We calculated the density of states near the Fermi level and substitution energy of 13 phosphorus-doped crystals that contain carbon with PBE, using Quantum ESPRESSO, and list them in the following table.

```
crystal    crystal structure                                                               defect  DOS within 0.4 eV of the Fermi level (states/eV per atom)  substitution energy (eV)
Nb2GaC              P6_3/mmc                                            P-doped, cell of 32 atoms                                                       0.47                       1.5
Si4GeC3                P-43m                                            P-doped, cell of 32 atoms                                                       0.05                      -2.5
Ti4C3                   R-3m                                            P-doped, cell of 28 atoms                                                       0.65                      -1.4
TaWSi2C4                P3m1                                            P-doped, cell of 32 atoms                                                       0.32                      -0.4
Nb2AlC                  R-3m                                            P-doped, cell of 28 atoms                                                       0.59                       1.4
Nb2C               CdI2 type                                            P-doped, cell of 27 atoms                                                       0.51                       1.0
HfNbC2                 P-6m2                                            P-doped, cell of 36 atoms                                                       0.36                       0.5
Ta4C3                    R3m                                            P-doped, cell of 28 atoms                                                       0.32                       2.0
Nb2W3C2N3              P-6m2                                            P-doped, cell of 40 atoms                                                       0.29                       1.2
Si5GeC4                   Cm                                            P-doped, cell of 30 atoms                                                       0.14                       1.5
WC                   WC type  P-doped, +0.5% biaxial strain in the (0001) plane, cell of 36 atoms                                                       0.13                       0.9
Si2GeC                  P3m1                                            P-doped, cell of 32 atoms                                                       0.18                      -0.7
MoSiC2                 P-4m2                                            P-doped, cell of 32 atoms                                                       0.62                      -0.7
```

Compared across the table, substitution energy and density of states near the Fermi level follow no evident pattern. P-doped Ti4C3 has the highest density of states near the Fermi level (0.65 states/eV per atom) and P-doped Si4GeC3 the lowest density of states near the Fermi level (0.05 states/eV per atom).